**Crystals that contain silicon: static permittivity and elastic constant C33**

Listed below are 11 crystals that contain silicon. Their static permittivity and elastic constant C33 were calculated in the unnamed plane-wave code with PBE.

| crystal | structure | static relative permittivity | C33 (GPa) |
|---|---|---|---|
| Si3Ge3N8 | R-3m | 15 | 601 |
| Ti3Si3N8 | P-6 | 12 | 359 |
| K2CdSiSe4 | I-4 | 13 | 19 |
| SiC | P6_3mc | 11 | 532 |
| SiO2 | rutile | 12 | 691 |
| Li2CdSiTe4 | I-4 | 10 | 35 |
| SiGe5N8 | I-4 | 12 | 280 |
| Si4SnC5 | R3m | 11 | 472 |
| SnSiO4 | I-4 | 5 | 38 |
| SiO2 | P4_2/mnm | 12 | 689 |
| LuNbSiGeO8 | I-4m2 | 17 | 403 |

No clear link between static permittivity and elastic constant C33 appears here.